### Computed surface energy, band gap and ionisation energy for films that contain potassium

The table below lists the surface energy, band gap and ionisation energy of 8 films that contain potassium, calculated at the PBE level with GPAW 26.7.0.

| crystal | crystal structure | film | surface energy (J/m²) | band gap (eV) | ionisation energy (eV) |
|---|---|---|---|---|---|
| KMgSb(100) | P4/nmm | 4.8 Å | 0.36 | 1.1 | 3.1 |
| Rb2KScH6(110) | Fm-3m | 13.0 Å | 0.26 | 2.7 | 4.6 |
| KCl(110) | rock salt | 13.5 Å | 0.25 | 4.3 | 5.8 |
| K2PtF6(10-10) | P-3m1 | 15.3 Å | 0.18 | 2.4 | 5.8 |
| K2IBr(110) | P4/mmm | 14.8 Å | 0.12 | 3.3 | 5.3 |
| K4ZnP2(11-20) | R-3m | 14.2 Å | 0.30 | 0.5 | 2.8 |
| KCdCl3(010) | Pnma | 6.1 Å | 0.14 | 3.6 | 7.2 |
| KLaTi2O6(100) | I-42m | 5.5 Å | 0.63 | 3.0 | 5.0 |

Across the table, the ionisation energy generally follows the band gap: where the band gap is larger, the ionisation energy is usually higher too. Not all pairs follow the trend. For KLaTi2O6(100), the band gap is larger than for K2PtF6(10-10) (3.0 eV against 2.4 eV), while the ionisation energy of KLaTi2O6(100) (5.0 eV) is lower than that of K2PtF6(10-10) (5.8 eV).